**Table of surface energy and work function for films that contain hafnium**

The table lists the surface energy and work function of 8 films that contain hafnium, calculated with PBEsol in VASP 6.6.1.

```
crystal        crystal structure    film  surface energy (J/m²)  work function (eV)
HfPtSi(001)                 Pnma  11.2 Å                    2.6               4.175
ZrHfCu(100)                 I4mm   7.9 Å                    2.1               3.732
HfTiSi4(001)                P2/c   4.2 Å                    2.1               3.727
ZrHf5(11-20)               P-6m2   9.5 Å                    2.0               3.229
Hf2Ta3C5(010)               Immm   6.8 Å                    1.8               3.523
Zr4HfN5(001)                I4/m   9.1 Å                    1.7               2.189
ZrHfNbN3(010)               Imm2   4.5 Å                    1.6               2.774
HfTi4N5(010)                Immm   8.6 Å                    1.6               2.691
```

A tendency is seen for the surface energy to be higher where the work function is larger. An exception to this tendency is ZrHfNbN3(010): its work function is larger than that of Zr4HfN5(001) (2.774 eV against 2.189 eV), yet its surface energy is lower (1.6 J/m² against 1.7 J/m²). Among the listed crystals, the work function of HfPtSi(001) is largest and that of Zr4HfN5(001) is smallest, with 4.175 eV and 2.189 eV respectively. The average work function differs between the 3 crystals that contain nitrogen (2.551 eV) and the rest of the table (3.677 eV).